# Calculated outward shift of the neighbours and defect formation energy of point defects in crystals that contain niobium

The table lists the outward shift of the neighbours and defect formation energy of 12 point defects in crystals that contain niobium, calculated with PBE+D3(BJ) in the unnamed plane-wave code.

```
crystal,crystal structure,defect,mean outward shift of neighbours (Å),defect formation energy (eV)
Nb2SeS3,P3m1,"S vacancy (site 4 of 6), cell of 35 atoms",0.202,2.6
NbW2MoS8,Pmm2,"Nb-on-S antisite (next to 2 Mo and 1 W), cell of 24 atoms",-0.122,2.7
TaNbTe2S2,P-6m2,"Te vacancy, cell of 23 atoms",-0.195,1.7
NbMoSe4,Cm,"Nb-on-Mo antisite, cell of 36 atoms",0.035,-0.6
TaNb3Se4S4,P3m1,"Nb vacancy (site 1 of 3), cell of 35 atoms",-0.053,5.5
Nb2TeS3,Pmn2_1,"Nb vacancy (5-fold site), cell of 23 atoms",-0.102,4.1
NbWS4,P-6m2,"Nb vacancy, cell of 23 atoms",0.028,5.7
NbWTeSe3,P3m1,"W vacancy, cell of 23 atoms",0.017,4.5
NbSeS,P3m1,"S vacancy (site 1 of 4), cell of 35 atoms",0.236,3.0
Ta3NbSeS7,P3m1,"S vacancy (site 5 of 7), cell of 35 atoms",0.238,3.0
NbWSeS3,P3m1,"Se-on-S antisite (site 1 of 3), cell of 24 atoms",0.027,0.5
HfNbSnS6,P3m1,"Hf vacancy, cell of 35 atoms",0.003,8.9
```

The outward shift of the neighbours ranges from -0.195 Å for the Te vacancy in TaNbTe2S2 to 0.238 Å for the S vacancy in Ta3NbSeS7. Between the defect formation energy and the outward shift of the neighbours of these crystals there is no clear connection. Crystals that contain selenium, 7 in number, average 0.100 Å in outward shift of the neighbours, while the remainder average -0.078 Å. The defects carry no charge, and their energies assume exchange of atoms with the pure elements.